Calculated maximum shift of a host atom and maximum gap near the Fermi level of lithium interstitials

Calculations with GFN1-xTB in tblite 0.8.0 gave the maximum shift of a host atom and maximum gap near the Fermi level shown here for 15 lithium interstitials.

```
crystal    crystal structure                                                                       defect  max. shift of a host atom (Å)  max. gap near the Fermi level (eV)
MoSeS                  P-6m2                                            Li interstitial, cell of 37 atoms                          1.475                                 0.7
W2Se3S                  P3m1                                            Li interstitial, cell of 25 atoms                          1.093                                 0.5
MoSe2               P6_3/mmc                                            Li interstitial, cell of 25 atoms                          1.060                                 0.6
WS2                 P6_3/mmc                                            Li interstitial, cell of 25 atoms                          0.953                                 1.2
W2Mo2Se7S                 Cm                                            Li interstitial, cell of 25 atoms                          0.357                                 0.2
BN                  wurtzite  Li interstitial, +1.5% biaxial strain in the (0001) plane, cell of 49 atoms                          0.228                                 5.4
AlB7N8                    Cm                                            Li interstitial, cell of 49 atoms                          0.213                                 2.7
W3MoSe2S6               P3m1                                            Li interstitial, cell of 37 atoms                          0.198                                 0.9
GeC7                   P-43m                                            Li interstitial, cell of 33 atoms                          0.176                                 3.6
WSe2                P6_3/mmc    Li interstitial, +1% biaxial strain in the (0001) plane, cell of 25 atoms                          0.141                                 0.8
Si3Ge2                   R3m                                            Li interstitial, cell of 41 atoms                          0.097                                 0.4
Si7Ge                    R3m    Li interstitial, +1% biaxial strain in the (0001) plane, cell of 33 atoms                          0.089                                 0.2
Si4Ge5Sn                  Cm                                            Li interstitial, cell of 31 atoms                          0.081                                 0.3
Si3Ge                   P3m1                                            Li interstitial, cell of 37 atoms                          0.064                                 0.3
B5As2P3                  R3m                                            Li interstitial, cell of 41 atoms                          0.059                                 1.6
```

In this set, the maximum gap near the Fermi level shows no clear dependence on the maximum shift of a host atom.